The table below collects the mean nearest-neighbour distance and degree of spin polarisation near the Fermi level for 9 crystals that contain nickel. Every value comes from a PBE calculation carried out in SIESTA 5.4.2.

```
crystal               mean nearest-neighbour distance (Å)  degree of spin polarisation (%)
Ni2Au (I4/mmm)                                       2.50                               72
NiPt (WC type)                                       2.64                               77
YCoNi4 (Cmmm)                                        2.48                               65
La2AlNiO6 (R-3)                                      2.04                              100
TiAl2Ni (I4/mmm)                                     2.64                               15
AlCo2Ni (I4/mmm)                                     2.51                               71
Ba3NiP2O (P4/mmm)                                    2.53                               46
VNiSi (half-Heusler)                                 2.37                               87
FeNiPtMo (P4mm)                                      2.61                               33
```

Of all entries, La2AlNiO6 has the highest degree of spin polarisation near the Fermi level, at 100 %, while TiAl2Ni has the lowest degree of spin polarisation near the Fermi level, at 15 %. In general, the degree of spin polarisation near the Fermi level runs against the mean nearest-neighbour distance: where the mean nearest-neighbour distance is larger, the degree of spin polarisation near the Fermi level is usually lower. An example that runs the other way is NiPt, whose mean nearest-neighbour distance of 2.64 Å is larger than the 2.48 Å of YCoNi4, while its degree of spin polarisation near the Fermi level, 77 %, is higher than the 65 % found for YCoNi4.